We consider 13 molybdenum-doped crystals that contain nitrogen. Their substitution energy and density of states near the Fermi level were computed in VASP 6.6.1 at the PBE level and are listed below.

| crystal | crystal structure | defect | substitution energy (eV) | DOS within 0.4 eV of the Fermi level (states/eV per atom) |
|---|---|---|---|---|
| WN | WC type | Mo-doped, cell of 36 atoms | −0.639 | 0.53 |
| TiN | I4/mmm | Mo-doped, +2.25% biaxial strain in the (001) plane, cell of 32 atoms | 2.954 | 0.46 |
| ZrTi2N3 | Immm | Mo-doped, cell of 30 atoms | 2.650 | 0.43 |
| ZrTiN2 | R-3m | Mo-doped, cell of 28 atoms | 2.764 | 0.42 |
| ZrTi3N4 | Cmmm | Mo-doped, cell of 32 atoms | 2.591 | 0.42 |
| Ti5CN4 | I4/m | Mo-doped, cell of 30 atoms | 2.590 | 0.40 |
| Ti6CN5 | Cmmm | Mo-doped, cell of 24 atoms | 2.928 | 0.40 |
| ZrHf3N4 | Pm-3m | Mo-doped, cell of 32 atoms | 2.958 | 0.32 |
| NbWCN | P3m1 | Mo-doped, cell of 36 atoms | −0.196 | 0.28 |
| HfTiCN | R3m | Mo-doped, cell of 28 atoms | 2.212 | 0.27 |
| Zr2HfCN2 | I4mm | Mo-doped, cell of 30 atoms | 2.894 | 0.25 |
| NbN | NiAs type | Mo-doped, cell of 36 atoms | 1.717 | 0.20 |
| TaNbVN3 | R3 | Mo-doped, cell of 24 atoms | 1.261 | 0.14 |

No clear connection between the substitution energy and the density of states near the Fermi level can be seen here. On average, the density of states near the Fermi level is 0.21 states/eV per atom for the 3 crystals that contain niobium, and 0.39 states/eV per atom for the rest. At the top of the range lies Mo-doped WN, with a density of states near the Fermi level of 0.53 states/eV per atom. At the bottom lies Mo-doped TaNbVN3, with 0.14 states/eV per atom. All defects considered here are neutral. Energies are given for atoms exchanged with the pure elements.